**Volume per atom and density of crystals that contain arsenic**

Take 15 crystals that contain arsenic. Their volume per atom and density were worked out with LDA in CP2K, and that is what the table shows. Unlike the other columns, the mean atomic mass follows from the formula alone.

| crystal | volume per atom (Å³) | density (g/cm³) | mean atomic mass (u) |
|---|---|---|---|
| BiAsTe3 (C2/m) | 30.555 | 7.247 | 133.3 |
| In4Sb3As (P-43m) | 32.163 | 5.805 | 112.4 |
| Ga2In4Sb3As3 (C2) | 28.541 | 5.764 | 99.1 |
| In10SbAs6P3 (P1) | 27.372 | 5.498 | 90.6 |
| AlIn2SbAs2 (P3m1) | 27.797 | 5.259 | 88.0 |
| In4SbAsN2 (P3m1) | 22.026 | 6.446 | 85.5 |
| Ga2In4As5P (P3m1) | 25.380 | 5.476 | 83.7 |
| Sb2AsPF (C2/m) | 21.197 | 5.772 | 73.7 |
| Ga2AsP (P-4m2) | 20.918 | 4.869 | 61.3 |
| Al5GaAs6 (Pmm2) | 22.308 | 4.058 | 54.5 |
| Al3SbAsP (P3m1) | 23.413 | 3.648 | 51.4 |
| AlAs (Pa-3) | 20.450 | 4.137 | 51.0 |
| AlGaAsP (P3m1) | 21.024 | 4.000 | 50.7 |
| Al3Ga2As2P3 (Cm) | 20.826 | 3.693 | 46.3 |
| Al6AsP2N3 (P3m1) | 14.884 | 3.168 | 28.4 |

If you run down the column, In4Sb3As has the largest volume per atom at 32.163 Å³, and Al6AsP2N3 has the smallest at 14.884 Å³. There is a tendency here: where the volume per atom is larger, the mean atomic mass is usually higher too.

An exception is Al3SbAsP: its volume per atom is larger than that of Sb2AsPF (23.413 Å³ against 21.197 Å³), yet its mean atomic mass is lower (51.4 u against 73.7 u). Of the crystals here, 6 contain indium. Their mean volume per atom is 27.213 Å³, against 21.731 Å³ for the others.